# Table of elastic constant C44 and bulk modulus for crystals that contain nitrogen

The following table contains calculated values: the elastic constant C44 and bulk modulus of 10 crystals that contain nitrogen, obtained with PET-MAD-S 1.6 in UPET 0.3.1. The mean atomic mass is included for reference. It is derived from the formula, not from the calculations.

| crystal | C44 (GPa) | mean atomic mass (u) | bulk modulus (GPa) |
|---|---|---|---|
| Ca3MgC4N8 (R-3m) | 14 | 19 | 71.16 |
| SrAgN (P4_2/mmc) | 28 | 70 | 73.87 |
| Co2NF (P-4m2) | 62 | 38 | 149.05 |
| Sc2TiAgN4 (P-6m2) | 73 | 38 | 158.83 |
| Al3Ga3AsN5 (P3m1) | 77 | 36 | 158.15 |
| RuMoN2 (R-3m) | 131 | 56 | 282.70 |
| NbVCN (P3m1) | 140 | 42 | 266.99 |
| TaNb3VN5 (R3m) | 155 | 58 | 249.62 |
| ZrHf3Nb2N6 (P3m1) | 169 | 75 | 224.56 |
| Ge5SnN8 (F-43m) | 201 | 42 | 222.07 |

On the whole, the crystals with the higher elastic constant C44 are also those with the higher bulk modulus. Compare Ge5SnN8 with RuMoN2. The elastic constant C44 is higher for Ge5SnN8 (201 GPa, against 131 GPa), while the bulk modulus of Ge5SnN8 is lower (222.07 GPa, against 282.70 GPa). Of the crystals listed, Ge5SnN8 has the highest elastic constant C44, 201 GPa, and Ca3MgC4N8 the lowest, 14 GPa. A mean elastic constant C44 of 155 GPa is found for the 3 crystals that contain niobium, compared with 84 GPa for the rest. These calculations do not determine whether every crystal listed can be made. Several exist only on paper.